## Comparing formation energy, Young's modulus and maximum zone-centre phonon frequency without LO shift across crystals of space group R32

All of the numbers in the following table come from calculations with PET-MAD-S 1.6, run in UPET. They give the formation energy, Young's modulus and maximum zone-centre phonon frequency without LO shift of 11 crystals of space group R32.

```
crystal    formation energy (eV/atom)  Young's modulus (GPa)  max. phonon at Γ, no LO shift (cm⁻¹)
TiNb5N6                        −1.446                    448                                   685
VMo2N3                         −0.782                    374                                   551
TaNb2C3                        −0.337                    224                                   550
TaW2N3                         −0.558                    384                                   514
GaInS3                         −0.689                     72                                   361
In4Se3S3                       −0.688                     59                                   292
Ru11W                          −0.014                    356                                   238
Zr3W3Sb2                       −0.034                    183                                   236
Zr3Mo3Bi2                      −0.011                    185                                   212
InPd5                          −0.321                    110                                   199
InAg5                          −0.017                     73                                   157
```

In most cases, the crystal with the higher formation energy of a pair is also the one whose maximum zone-centre phonon frequency without LO shift is lower, so one property tends to fall as the other rises. The comparison of Ru11W with InPd5 goes against the trend. Although Ru11W has the higher formation energy of the two, −0.014 eV/atom rather than −0.321 eV/atom, its maximum zone-centre phonon frequency without LO shift is higher: 238 cm⁻¹ against 199 cm⁻¹. Likewise, TaNb2C3 and GaInS3 do not follow the pattern. With −0.337 eV/atom, TaNb2C3 has the higher formation energy, compared with −0.689 eV/atom for GaInS3, and yet the maximum zone-centre phonon frequency without LO shift of TaNb2C3, which is 550 cm⁻¹, is higher than that of GaInS3, which is 361 cm⁻¹. Among the crystals listed, 3 contain nitrogen. Their maximum zone-centre phonon frequency without LO shift averages 583 cm⁻¹, compared with 281 cm⁻¹ for the others. Reading down the column, we find that the maximum zone-centre phonon frequency without LO shift is highest for TiNb5N6, at 685 cm⁻¹, and lowest for InAg5, at 157 cm⁻¹.